# Calculated density of states at the Fermi level and density of states near the Fermi level of crystals that contain platinum

Listed below are the density of states at the Fermi level and density of states near the Fermi level of 6 crystals that contain platinum, as obtained from calculations at the PBE level with FLEUR. The calculations were performed on structures that had been relaxed with PBEsol beforehand. The mean atomic mass is determined by the formula of each crystal and is therefore independent of the calculations.

| crystal | structure | DOS at the Fermi level (states/eV per atom) | DOS within 0.2 eV of the Fermi level (states/eV per atom) | mean atomic mass (u) |
|---|---|---|---|---|
| Zn2PdPt | Pmmm | 0.198 | 0.20 | 108.06 |
| PtSi | Pnma | 0.218 | 0.22 | 111.58 |
| Pt3Pb | Cu3Au type | 0.302 | 0.28 | 198.11 |
| Pt3Sn | Cu3Au type | 0.308 | 0.29 | 175.99 |
| GaPt3 | Cu3Au type | 0.662 | 0.63 | 163.74 |
| InPt3 | Cu3Au type | 0.803 | 0.75 | 175.01 |

Of all entries, InPt3 has the highest density of states at the Fermi level and Zn2PdPt the lowest density of states at the Fermi level, at 0.803 states/eV per atom and 0.198 states/eV per atom respectively. The order of the crystals by density of states at the Fermi level is identical to their order by density of states near the Fermi level.